For 12 crystals that contain barium, the density of states near the Fermi level and net spin moment per atom were calculated with PBE using SIESTA 5.4.2. The results are given in the table. Prior to these calculations, the crystal structures were relaxed with PBEsol. The column of mean atomic masses follows from the formulas and requires no calculation of the crystals.

| crystal | structure | mean atomic mass (u) | DOS within 0.2 eV of the Fermi level (states/eV per atom) | net moment per atom (μB) |
|---|---|---|---|---|
| BaCo2As2 | I4/mmm | 81.0 | 0.964 | 0.000 |
| Ba2NiMoSe6 | Fm-3m | 90.3 | 0.828 | 0.104 |
| BaCr2As2 | I4/mmm | 78.2 | 0.707 | 0.907 |
| BaHfMnWO6 | F-43m | 65.1 | 0.472 | 0.233 |
| BaMnWSiO6 | F-43m | 50.0 | 0.423 | 0.400 |
| BaCr2Sb2S | P4/mmm | 86.2 | 0.379 | 1.175 |
| Ba2SrIrO6 | Fm-3m | 65.0 | 0.374 | 0.238 |
| BaCaVO4 | I4mm | 41.8 | 0.362 | 0.122 |
| Ba2VCoO6 | Pmm2 | 48.1 | 0.270 | 0.301 |
| Ba2NbFeO6 | P4/mmm | 51.9 | 0.239 | 0.421 |
| Ba2VMnO6 | Pmm2 | 47.7 | 0.199 | 0.357 |
| Ba2VBiO6 | P4/mmm | 63.1 | 0.188 | 0.069 |

The data give no indication of a systematic dependence of the density of states near the Fermi level on the net spin moment per atom.